### Table of maximum gap near the Fermi level, outward shift of the neighbours and maximum shift of a host atom, point defects in crystals that contain selenium

For 12 point defects in crystals that contain selenium, the maximum gap near the Fermi level, outward shift of the neighbours and maximum shift of a host atom were calculated with r2SCAN using VASP. The results are collected in the following table.

| crystal | crystal structure | defect | max. gap near the Fermi level (eV) | mean outward shift of neighbours (Å) | max. shift of a host atom (Å) |
|---|---|---|---|---|---|
| Zr2Sn2Se3S5 | Cm | Se-on-Sn antisite (next to 5 S and 1 Se), cell of 24 atoms | 0.25 | -0.04 | 0.21 |
| NaAgSe | P4/nmm | Ag-on-Na antisite, cell of 24 atoms | 0.39 | -0.04 | 0.12 |
| VCu3Se4 | P-43m | V vacancy, cell of 31 atoms | 0.58 | -0.04 | 0.10 |
| PtSnSeS3 | Ima2 | Se-on-S antisite (next to 2 Pt and 1 Sn), cell of 24 atoms | 0.63 | 0.02 | 0.04 |
| Pb2TeSe | P4mm | Pb vacancy (next to 4 Se and 2 Te), cell of 31 atoms | 0.87 | 0.06 | 0.13 |
| Sn4Se3S5 | R3m | Se-on-S antisite (site 3 of 3), cell of 24 atoms | 0.95 | 0.01 | 0.01 |
| GaSe | – | Se vacancy, sheet, cell of 35 atoms | 1.06 | -0.25 | 0.30 |
| Tl3AsSe3 | R3m | Tl vacancy, cell of 27 atoms | 1.15 | -0.04 | 0.26 |
| In2CdSe4 | P-42m | In-on-Cd antisite, cell of 28 atoms | 1.23 | -0.03 | 0.04 |
| MgZnSe2 | R-3m | Zn vacancy, cell of 27 atoms | 1.26 | 0.11 | 0.11 |
| Zn2SeS | R3m | Se vacancy, cell of 27 atoms | 2.56 | -0.30 | 0.60 |
| Mg2SeS | R3m | Se-on-S antisite (site 2 of 2), cell of 32 atoms | 3.49 | 0.08 | 0.11 |

No clear relation between the outward shift of the neighbours and the maximum gap near the Fermi level is apparent in this table. The largest maximum gap near the Fermi level in the table belongs to the Se-on-S antisite in Mg2SeS, at 3.49 eV. The smallest belongs to the Se-on-Sn antisite in Zr2Sn2Se3S5, at 0.25 eV.